## Point defects in crystals that contain strontium, calculated change in volume per atom and distance to the site's neighbours

The table below lists the change in volume per atom and distance to the site's neighbours of 14 point defects in crystals that contain strontium, calculated with PET-OMat-S+D3(BJ) in UPET 0.3.1.

| crystal | crystal structure | defect | change in volume (%) | mean distance to neighbours (Å) |
|---|---|---|---|---|
| SrS3 | Aea2 | 25% Lu | −6.1 | 2.910 |
| BaSrF4 | R-3m | Y-doped, cell of 24 atoms | −3.9 | 2.337 |
| Sr3Sc2O6 | I4/mmm | Na-doped, cell of 33 atoms | −0.7 | 2.645 |
| SrH2 | Pnma | La-doped, cell of 24 atoms | −0.2 | 2.469 |
| Sr2GeO4 | Ama2 | F-doped, cell of 42 atoms | −0.1 | 1.962 |
| Sr2ZrSnO6 | I4/m | Bi-doped, cell of 30 atoms | −0.1 | 2.696 |
| Sr | fcc | Ba-doped, cell of 27 atoms | 0.6 | 4.222 |
| SrMgSe2 | R-3m | Rb-doped, −1.5% biaxial strain in the (0001) plane, cell of 28 atoms | 1.2 | 3.160 |
| SrF2 | I4/mmm | La-doped, −2.25% biaxial strain in the (001) plane, cell of 24 atoms | 1.5 | 2.462 |
| SrLi3GaTe4 | P-43m | Hg-doped, cell of 36 atoms | 2.0 | 2.852 |
| SrZrO3 | Imma | Bi-doped, cell of 30 atoms | 2.4 | 2.222 |
| SrSc2O4 | Cmcm | Bi-doped, cell of 42 atoms | 2.6 | 2.345 |
| SrLaAlO4 | I4mm | Pb-doped, cell of 35 atoms | 5.5 | 2.149 |
| Sr3SiO | Pnma | 25% P | 9.2 | 2.842 |

The data showed no consistent trend between the distance to the site's neighbours and the change in volume per atom.